Take 7 crystals that contain oxygen. Their formation energy, volume per atom and density were worked out with SevenNet-l3i5 in SevenNet 0.13.0, and that is what the table shows. The mean atomic mass column is different from the others, since it comes straight from the formula rather than from any calculation.

\begin{tabular}{lrrrrr}
\hline
crystal & structure & formation energy (eV/atom) & volume per atom (Å³) & mean atomic mass (u) & density (g/cm³) \\
\hline
Sc3Zn2AlO8 & R-3m & -2.80 & 11.60 & 30.0 & 4.3 \\
Zr3TiO8 & P-43m & -3.24 & 11.30 & 37.5 & 5.5 \\
Y4Zr3HfO14 & R-3m & -3.45 & 13.48 & 46.9 & 5.8 \\
KAg2AsO4 & I-42m & -1.02 & 16.23 & 49.2 & 5.0 \\
Hf2GeO6 & Immm & -2.62 & 10.45 & 58.4 & 9.3 \\
Ti2SnPb3O9 & P-3m1 & -1.98 & 13.17 & 65.3 & 8.2 \\
Sn2Pb4Sb2O13 & Imm2 & -1.45 & 14.75 & 72.3 & 8.1 \\
\hline
\end{tabular}

If you run down the column, Hf2GeO6 has the highest density at 9.3 g/cm³, and Sc3Zn2AlO8 has the lowest at 4.3 g/cm³. Looking across the table, a higher density tends to come with a higher mean atomic mass. Compare Hf2GeO6 with Sn2Pb4Sb2O13. The density is higher for Hf2GeO6 (9.3 g/cm³ against 8.1 g/cm³), but the mean atomic mass of Hf2GeO6 is lower (58.4 u against 72.3 u). You might expect the heavier atoms of Sn2Pb4Sb2O13 to make it the denser of the two, but each atom there occupies 14.75 Å³, compared with 10.45 Å³ in Hf2GeO6, and that is why Sn2Pb4Sb2O13 comes out less dense.

Calculations like these can't show whether every one of these crystals can be made, and some are known only on paper.